**Point defects in crystals that contain germanium and their calculated outward shift of the neighbours and density of states near the Fermi level**

This table reports calculated outward shift of the neighbours and density of states near the Fermi level for 9 point defects in crystals that contain germanium. The calculations were made with PBEsol in CP2K.

```json
[
  {"crystal": "Ca2Ge2Sn", "crystal structure": "P4/mbm", "defect": "Sn-on-Ca antisite, cell of 30 atoms", "mean outward shift of neighbours (Å)": 0.012, "DOS within 0.4 eV of the Fermi level (states/eV per atom)": 0.425},
  {"crystal": "Ca2Pd3Ge", "crystal structure": "R-3m", "defect": "Ge vacancy, cell of 23 atoms", "mean outward shift of neighbours (Å)": 0.019, "DOS within 0.4 eV of the Fermi level (states/eV per atom)": 0.388},
  {"crystal": "Li2CdGe", "crystal structure": "Heusler", "defect": "Cd-on-Li antisite, cell of 32 atoms", "mean outward shift of neighbours (Å)": 0.121, "DOS within 0.4 eV of the Fermi level (states/eV per atom)": 0.247},
  {"crystal": "Si2GeC", "crystal structure": "P3m1", "defect": "Ge-on-C antisite, cell of 36 atoms", "mean outward shift of neighbours (Å)": 0.344, "DOS within 0.4 eV of the Fermi level (states/eV per atom)": 0.229},
  {"crystal": "Si3Ge5Sn2", "crystal structure": "R3m", "defect": "Sn vacancy (site 1 of 2), cell of 29 atoms", "mean outward shift of neighbours (Å)": -0.693, "DOS within 0.4 eV of the Fermi level (states/eV per atom)": 0.222},
  {"crystal": "Ge2PbC3", "crystal structure": "P3m1", "defect": "Pb-on-Ge antisite (site 2 of 2), cell of 24 atoms", "mean outward shift of neighbours (Å)": 0.168, "DOS within 0.4 eV of the Fermi level (states/eV per atom)": 0.153},
  {"crystal": "Si2Ge3C", "crystal structure": "P3m1", "defect": "Si-on-Ge antisite (next to 1 C), cell of 54 atoms", "mean outward shift of neighbours (Å)": -0.049, "DOS within 0.4 eV of the Fermi level (states/eV per atom)": 0.132},
  {"crystal": "Si2GeSn", "crystal structure": "P3m1", "defect": "Sn-on-Si antisite (next to 3 Ge and 1 Si), cell of 32 atoms", "mean outward shift of neighbours (Å)": 0.155, "DOS within 0.4 eV of the Fermi level (states/eV per atom)": 0.100},
  {"crystal": "Si2Ge7Sn", "crystal structure": "R3m", "defect": "Ge-on-Sn antisite, cell of 40 atoms", "mean outward shift of neighbours (Å)": -0.129, "DOS within 0.4 eV of the Fermi level (states/eV per atom)": 0.066}
]
```

No clear trend links the densities of states near the Fermi level in the table to the outward shifts of the neighbours. At 0.344 Å, the outward shift of the neighbours of the Ge-on-C antisite in Si2GeC is the largest in the set. The smallest outward shift of the neighbours belongs to the Sn vacancy in Si3Ge5Sn2, with −0.693 Å.